### Crystals of three elements: volume per atom, formation energy and density from calculation

We calculated the volume per atom, formation energy and density of 8 crystals of three elements using PBE as implemented in VASP. The table below collects the values.

```
crystal   structure  volume per atom (Å³)  formation energy (eV/atom)  density (g/cm³)
InCu2Sb       P-6m2                  19.4                      -0.019            7.784
V3Cr3Ga2       Pmm2                  12.9                      -0.123            7.229
Au3PdSn2       C2/m                  21.0                      -0.138           12.324
Nb2MoN3       P-3m1                  10.6                      -0.681            8.462
MnRuO3          R3c                  10.4                      -1.227            6.528
Rb2SnBr6      Fm-3m                  37.0                      -1.307            3.839
PbTiO3         I4/m                  15.3                      -2.338            6.592
TiZnO3          R3c                  10.6                      -2.368            5.035
```

Knowing the formation energy of a crystal here said little about its volume per atom. No crystal in the table exceeded the volume per atom of Rb2SnBr6, which came to 37.0 Å³, and none fell below the 10.4 Å³ of MnRuO3. Averaged over the 3 crystals that contain oxygen, the volume per atom came to 12.1 Å³. For the others it was 20.2 Å³.